**Mean nearest-neighbour distance and surface energy of films with (10-10) faces**

For 15 films with (10-10) faces, the mean nearest-neighbour distance and surface energy were calculated with r2SCAN using the unnamed code, and the results are collected below.

| crystal | crystal structure | film | mean nearest-neighbour distance (Å) | surface energy (J/m²) |
|---|---|---|---|---|
| BN(10-10) | wurtzite | 4.4 Å | 1.417 | -0.27 |
| GaCuO2(10-10) | R-3m | 5.1 Å | 1.808 | 1.47 |
| AlCuO2(10-10) | P6_3/mmc | 4.9 Å | 1.834 | 1.08 |
| AlInO3(10-10) | P6_3/mmc | 8.5 Å | 1.901 | 1.14 |
| Mg2Zn3CdO6(10-10) | P31m | 14.9 Å | 1.955 | 1.29 |
| ZrTi2N3(10-10) | P-3m1 | 8.0 Å | 2.026 | 2.70 |
| WMoN2(10-10) | P-3m1 | 7.3 Å | 2.094 | 2.17 |
| V2AlC(10-10) | P6_3/mmc | 7.5 Å | 2.145 | 3.28 |
| GaP(10-10) | wurtzite | 10.0 Å | 2.312 | 0.78 |
| VP(10-10) | NiAs type | 13.4 Å | 2.351 | 1.75 |
| Ru(10-10) | hcp | 11.6 Å | 2.619 | 3.22 |
| Zn2Al7(10-10) | P-31m | 12.7 Å | 2.742 | 1.00 |
| AgPtBi2(10-10) | P-3m1 | 3.8 Å | 2.779 | 0.46 |
| Lu4Zn2CuIr(10-10) | R-3m | 6.9 Å | 2.806 | 1.49 |
| Ba2Sr7(10-10) | P-3m1 | 11.6 Å | 4.116 | 0.42 |

In this table, the mean nearest-neighbour distance and the surface energy show no clear relation. Looking at the surface energy, BN(10-10) is at the low end of the table with -0.27 J/m² and V2AlC(10-10) at the high end with 3.28 J/m².